## The maximum shift of a host atom and defect formation energy of point defects in crystals that contain gallium

Listed below are 18 point defects in crystals that contain gallium together with their maximum shift of a host atom and defect formation energy, as calculated in UPET 0.3.1 at the PET-MAD-S 1.6+D3(BJ) level.

| crystal | crystal structure | defect | max. shift of a host atom (Å) | defect formation energy (eV) |
|---|---|---|---|---|
| GaS | R-3m | F interstitial, +2.4% biaxial strain in the (0001) plane, cell of 65 atoms | 0.696 | −3.059 |
| Al2Ga3InN6 | P3m1 | Al-on-Ga antisite (site 1 of 3), cell of 36 atoms | 0.051 | −1.883 |
| GaInTeSe | – | Se-on-Te antisite, sheet, cell of 36 atoms | 0.041 | −0.652 |
| Ga3Sb2As | I-4m2 | Li interstitial, cell of 31 atoms | 0.100 | −0.557 |
| Ga2In4As3P3 | Cm | As-on-P antisite (site 3 of 3), cell of 24 atoms | 0.062 | −0.079 |
| Ga3In2As5 | R3m | In-on-Ga antisite (site 1 of 3), cell of 30 atoms | 0.153 | 0.087 |
| AlGaH6 | Imma | H vacancy (next to 2 Ga), cell of 31 atoms | 0.275 | 0.165 |
| Al3Ga2P5 | Imm2 | Ga-on-Al antisite (site 2 of 2), cell of 30 atoms | 0.004 | 0.392 |
| GaInN2 | P3m1 | In-on-Ga antisite (site 1 of 4), cell of 48 atoms | 0.168 | 0.810 |
| Ga4Te2SeS | P3m1 | H interstitial, cell of 33 atoms | 0.674 | 1.108 |
| AlGaIn2Sb4 | Pm | Al vacancy, cell of 31 atoms | 0.460 | 2.445 |
| GaAlSb2 | Pm | Ga vacancy (site 1 of 3), cell of 23 atoms | 0.292 | 2.585 |
| AlGaIn2SbAs3 | Pm | In-on-As antisite (next to 2 Al, 1 Ga and 1 In), cell of 32 atoms | 0.187 | 2.690 |
| GaCuSe2 | I-42d | Se vacancy, cell of 31 atoms | 0.610 | 2.882 |
| AlGa3SbAs3 | Pm | Al vacancy, cell of 31 atoms | 0.621 | 3.166 |
| ScGa3C3 | P6_3/mmc | Ga-on-Sc antisite, cell of 56 atoms | 0.022 | 4.781 |
| Sc3AlGa2N6 | C2/m | Ga vacancy, cell of 35 atoms | 0.137 | 6.368 |
| YSc2GaN4 | R3m | Y vacancy, cell of 31 atoms | 0.139 | 8.004 |

The largest maximum shift of a host atom in the table belongs to the F interstitial in GaS, at 0.696 Å, and the smallest to the Ga-on-Al antisite in Al3Ga2P5, at 0.004 Å. Across the table, the maximum shift of a host atom does not follow the defect formation energy in any clear way. The 3 crystals that contain selenium have a mean maximum shift of a host atom of 0.442 Å, the others a mean of 0.224 Å. Here the defects carry no charge, and the energies assume that atoms are exchanged with the pure elements.